# Calculated maximum zone-centre phonon frequency without LO shift and density of states near the Fermi level of crystals of space group P6_3/mmc

This table gives the maximum zone-centre phonon frequency without LO shift and density of states near the Fermi level of 9 crystals of space group P6_3/mmc, as obtained from r2SCAN calculations carried out in VASP.

```
crystal  max. phonon at Γ, no LO shift (cm⁻¹)  DOS within 0.2 eV of the Fermi level (states/eV per atom)
Ir2Si                                   359.5                                                       0.46
TaSi                                    465.3                                                       0.78
YAl3                                    341.9                                                       0.28
Nb2GeC                                  600.0                                                       0.33
TiN                                     638.6                                                       0.48
AlC                                     667.6                                                       0.46
Co                                      242.4                                                       0.70
MoB2                                    768.1                                                       0.18
Au                                      135.1                                                       0.28
```

In this table, the density of states near the Fermi level and the maximum zone-centre phonon frequency without LO shift show no clear relation to each other. Of all entries, TaSi shows the highest density of states near the Fermi level, at 0.78 states/eV per atom, while MoB2 shows the lowest density of states near the Fermi level, at 0.18 states/eV per atom.